Results for crystals of space group P3m1: elastic constant C12, Poisson's ratio, minimum optical phonon frequency and volume per atom

Calculations with PET-OMat-S in UPET gave the elastic constant C12, Poisson's ratio, minimum optical phonon frequency and volume per atom of 11 crystals of space group P3m1. These values are collected in the table.

| crystal | C12 (GPa) | Poisson's ratio | min. optical phonon at Γ (cm⁻¹) | volume per atom (Å³) |
|---|---|---|---|---|
| GaB2PN2 | 167.9 | 0.3656 | 108.6 | 9.9 |
| Ta3NbN2 | 157.3 | 0.3525 | 47.2 | 13.6 |
| CoNiRu2 | 154.4 | 0.2833 | 121.9 | 12.5 |
| Co2NiRu | 149.1 | 0.2902 | 113.1 | 11.7 |
| TaNbN | 136.6 | 0.3367 | 91.9 | 13.7 |
| AlCuPt2 | 135.0 | 0.3521 | 49.4 | 14.5 |
| TiWSiC3 | 130.3 | 0.3616 | 76.3 | 12.3 |
| TiNbC | 86.5 | 0.3431 | 201.6 | 13.8 |
| InBSbN | 58.4 | 0.2860 | 67.9 | 17.8 |
| In4As3P | 36.0 | 0.2754 | 36.0 | 28.9 |
| MgZn5Te3Se3 | 34.8 | 0.3048 | 23.7 | 27.2 |

The elastic constant C12 ranges from 34.8 GPa for MgZn5Te3Se3 to 167.9 GPa for GaB2PN2. The elastic constant C12 tends to fall as the volume per atom rises. It is mostly lower where the volume per atom is larger. Check Ta3NbN2 and Co2NiRu for yourself. Ta3NbN2 has the larger volume per atom (13.6 Å³, against 11.7 Å³ for Co2NiRu), yet its elastic constant C12 (157.3 GPa) is higher than that of Co2NiRu (149.1 GPa). The volume per atom is almost equal for Ta3NbN2 (13.6 Å³) and TiNbC (13.8 Å³). The elastic constant C12 is not: 157.3 GPa for Ta3NbN2, 86.5 GPa for TiNbC.